### Crystals that contain lead: mean nearest-neighbour distance and density

I calculated the mean nearest-neighbour distance and density of 12 crystals that contain lead with SevenNet-l3i5, using SevenNet, and collected the results in the table below. The mean atomic mass follows from the chemical formula alone, so it is not a computed result. I should point out that these calculations say nothing about whether every crystal listed can actually be made. Some are known only on paper.

| crystal | structure | mean nearest-neighbour distance (Å) | density (g/cm³) | mean atomic mass (u) |
|---|---|---|---|---|
| BaTi2PbO6 | R3m | 2.03 | 6.73 | 54 |
| Li2Nb2PbO7 | I4/mmm | 2.07 | 5.79 | 43 |
| In2Pb2O5 | Ima2 | 2.19 | 7.94 | 80 |
| MgPb4Te2Se3 | Cm | 2.93 | 7.31 | 135 |
| HfTiPb2O6 | R3m | 2.07 | 8.96 | 74 |
| PbZrO3 | Amm2 | 2.12 | 7.55 | 69 |
| MnCoNiPb | F-43m | 2.65 | 10.99 | 95 |
| Ge2Pb5C3 | P3m1 | 2.52 | 8.41 | 122 |
| EuPbS2 | R-3m | 2.96 | 6.60 | 106 |
| GePb5Se2S4 | C2/m | 2.93 | 7.18 | 116 |
| CaHf2PbO6 | P4mm | 2.13 | 8.13 | 70 |
| CaTi2PbSO5 | Amm2 | 2.03 | 4.99 | 46 |

Crystals with a larger mean nearest-neighbour distance mostly have a higher mean atomic mass as well. Against this tendency, the mean atomic mass of Li2Nb2PbO7 (43 u) is lower than that of BaTi2PbO6 (54 u), although Li2Nb2PbO7 has a larger mean nearest-neighbour distance (2.07 Å against 2.03 Å).